# Record of mean nearest-neighbour distance, elastic constant C44 and bulk modulus for crystals of three elements

Below: mean nearest-neighbour distance, elastic constant C44 and bulk modulus for 10 crystals of three elements, as calculated with LDA in GPAW.

| crystal | mean nearest-neighbour distance (Å) | C44 (GPa) | bulk modulus (GPa) |
|---|---|---|---|
| B2PN (P-6m2) | 1.670 | 10 | 98.45 |
| TiCoAs (half-Heusler) | 2.379 | 105 | 194.16 |
| NaCdP (P6_3mc) | 2.593 | 7 | 36.21 |
| ZrVC2 (P4/mmm) | 2.171 | 168 | 271.22 |
| TiTaC2 (P4/mmm) | 2.168 | 204 | 324.87 |
| Cu3PSe4 (P-43m) | 2.335 | 34 | 81.03 |
| CsBiS2 (R-3m) | 2.961 | 30 | 45.75 |
| ZnGeP2 (I-42d) | 2.318 | 70 | 90.22 |
| BaTiO3 (cubic perovskite) | 2.137 | 133 | 195.10 |
| Zn3Te2Se (P3m1) | 2.496 | 24 | 60.31 |

At the top of the range for bulk modulus stood TiTaC2 with 324.87 GPa, and at the bottom stood NaCdP with 36.21 GPa. A higher elastic constant C44 tended to go with a higher bulk modulus in this table. Against this tendency, the bulk modulus of Cu3PSe4 (81.03 GPa) was lower than that of B2PN (98.45 GPa), even though Cu3PSe4 had the higher elastic constant C44 (34 GPa against 10 GPa). For the 3 crystals that contain titanium, the mean bulk modulus came to 238.04 GPa. For the remaining crystals it came to 97.60 GPa.